The table below lists the lattice parameter b and density of 15 crystals of space group Pm that contain tin, calculated with GFN1-xTB in tblite. The column for mean atomic mass requires no calculation of the kind described above. It is determined by the formula.

| crystal | b (Å) | mean atomic mass (u) | density (g/cm³) |
|---|---|---|---|
| Si5Sn | 4.029 | 43.19 | 3.1 |
| Si16Ge2SnPb | 4.028 | 46.03 | 3.3 |
| Si5GeSn2 | 4.113 | 56.31 | 3.8 |
| Si3Ge4Sn | 4.092 | 61.69 | 4.2 |
| Si3Ge3Sn2 | 4.137 | 67.45 | 4.5 |
| Si2SnN4 | 3.017 | 32.99 | 4.7 |
| SiGe6Sn | 4.136 | 72.82 | 4.9 |
| SiGe10Sn | 4.125 | 72.76 | 4.9 |
| Ge6SnC | 4.010 | 70.81 | 5.3 |
| SiGe3Sn4 | 4.329 | 90.10 | 5.3 |
| Ge11Sn5 | 4.258 | 87.03 | 5.4 |
| Ge5Sn2C | 4.056 | 76.57 | 5.6 |
| GeSn | 4.339 | 95.67 | 5.6 |
| SiGe4Sn2Pb | 4.289 | 95.40 | 5.7 |
| Ge3Sn4Pb | 4.419 | 112.49 | 6.1 |

A larger lattice parameter b generally goes together with a higher mean atomic mass in this table. Comparing Si3Ge3Sn2 with Ge5Sn2C gives a counterexample. The lattice parameter b is larger for Si3Ge3Sn2 (4.137 Å against 4.056 Å), while the mean atomic mass is lower (67.45 u against 76.57 u).